### Calculated mean nearest-neighbour distance, effective electron mass and formation energy of crystals of space group Pmm2

I've put the mean nearest-neighbour distance, effective electron mass and formation energy of 11 crystals of space group Pmm2 into the table below. The figures come from r2SCAN calculations run in VASP 6.6.1.

```
crystal    mean nearest-neighbour distance (Å)  electron mass (mₑ)  formation energy (eV/atom)
Mg8Te7Se                                 2.741               0.231                      −1.101
MgCdSnO3                                 2.016               0.402                      −1.662
KLaTi2O6                                 2.101               0.662                      −3.383
Zr2AlAgO6                                1.989               0.498                      −2.831
BaSrZr2O6                                2.248               0.515                      −3.625
Mg2TiSnO6                                1.928               0.485                      −2.485
YAlIn2N4                                 2.225               0.126                      −0.668
Zn4TeSe2S                                2.422               0.135                      −0.785
Ta3NbO10                                 1.930               0.602                      −3.034
Zr3HfO8                                  2.068               0.865                      −3.801
Al3SbAsP                                 2.443               0.271                      −0.499
```

The effective electron mass ranges from 0.126 mₑ for YAlIn2N4 up to 0.865 mₑ for Zr3HfO8. On the whole, crystals with a larger effective electron mass have a lower formation energy, though not without exceptions. Al3SbAsP has a larger effective electron mass than Zn4TeSe2S (0.271 mₑ against 0.135 mₑ), but its formation energy, −0.499 eV/atom, is higher than that of Zn4TeSe2S, −0.785 eV/atom. The mean effective electron mass is 0.576 mₑ for the 7 crystals that contain oxygen and 0.191 mₑ for all the others.